Each row is one of 9 crystals that contain lithium. The band gap and formation energy come from calculations with PBE. The program was VASP.

```
crystal                 band gap (eV)  formation energy (eV/atom)
Li2Pd3C8S (R-3m)                0.000                       1.464
SrLi4 (P6_3/mmc)                0.000                      -0.003
LiIn2 (CdI2 type)               0.000                      -0.155
Li4Cu2GeSb (P-4m2)              0.000                      -0.384
Li2GaPTe (P4/mmm)               0.000                      -0.482
Li2Pd3SeO8 (R-3m)               0.000                      -0.775
Li8WO6 (R-3)                    0.000                      -1.836
KLiTa2Al2Bi2O12 (I4mm)          1.999                      -2.337
Li2NbOF5 (P3_1)                 4.126                      -3.024
```

The highest formation energy belongs to Li2Pd3C8S, with 1.464 eV/atom. The lowest formation energy belongs to Li2NbOF5, with -3.024 eV/atom. On the whole, a crystal with a higher formation energy has a smaller band gap. This is a tendency, not a law. For the 4 crystals that contain oxygen, the formation energy averages -1.993 eV/atom. For all the others it averages 0.088 eV/atom. A calculation cannot show that a crystal can be made. Some of those listed exist only on paper.